Below you'll find density, formation energy and mean nearest-neighbour distance of 11 crystals that contain carbon, as calculated with r2SCAN in VASP 6.6.1.

| crystal | structure | density (g/cm³) | formation energy (eV/atom) | mean nearest-neighbour distance (Å) |
|---|---|---|---|---|
| TaW5CN5 | P3m1 | 15.15 | -0.016 | 2.1127 |
| Nb3Al3C5 | P6_3/mmc | 5.67 | -0.439 | 2.0894 |
| ZrSi3C4 | Amm2 | 3.92 | -0.119 | 1.9222 |
| TaWC2 | Pmm2 | 14.70 | -0.228 | 2.2164 |
| BeGeTeC | I2_12_12_1 | 5.45 | 0.398 | 2.0901 |
| Hf3TaC4 | Pm-3m | 13.18 | -1.097 | 2.2919 |
| Ti3Al2Mo3C4 | P3m1 | 5.95 | -0.547 | 2.2250 |
| V3W2C5 | I-4m2 | 8.05 | 0.137 | 1.9733 |
| NiCN2 | Cmcm | 4.19 | -0.012 | 1.4477 |
| W4MoC5 | Cm | 14.17 | -0.215 | 2.1987 |
| Si4GeSn2C3 | Cm | 4.64 | 0.333 | 2.0360 |

Mostly, the crystals with a higher formation energy show a smaller mean nearest-neighbour distance. Not every crystal follows the trend. For BeGeTeC the formation energy is 0.398 eV/atom, higher than the -0.119 eV/atom of ZrSi3C4, and still its mean nearest-neighbour distance (2.0901 Å) is larger than that of ZrSi3C4 (1.9222 Å). Of all entries, BeGeTeC shows the highest formation energy, 0.398 eV/atom, and Hf3TaC4 the lowest, -1.097 eV/atom.